Listed below are the maximum atomic spin moment and band gap of 14 crystals of space group R-3 that contain oxygen, as calculated in VASP 6.6.1 with r2SCAN.

| crystal | max. spin moment of an atom (μB) | band gap (eV) |
|---|---|---|
| La2MnGaO6 | 3.701 | 0.00 |
| Sc2MnFeO6 | 3.693 | 0.00 |
| Ca2LaRuO6 | 2.110 | 1.15 |
| Sr2LaRuO6 | 2.117 | 1.09 |
| ScFeBi2O6 | 4.119 | 1.50 |
| Sc2AlRuO6 | 0.831 | 0.59 |
| LaMnO3 | 4.323 | 0.75 |
| MgCuO3 | 0.486 | 0.00 |
| CrGeO3 | 2.718 | 0.76 |
| Mn3MoO6 | 4.409 | 0.28 |
| Ba2LaRuO6 | 2.099 | 1.00 |
| MnSnO3 | 4.530 | 0.96 |
| VNiO3 | 1.601 | 0.00 |
| NiSnO3 | 1.681 | 1.81 |

Among these crystals, the maximum atomic spin moment is largest for MnSnO3 (4.530 μB) and smallest for MgCuO3 (0.486 μB). For the crystals considered here, the band gap and the maximum atomic spin moment vary largely independently of each other.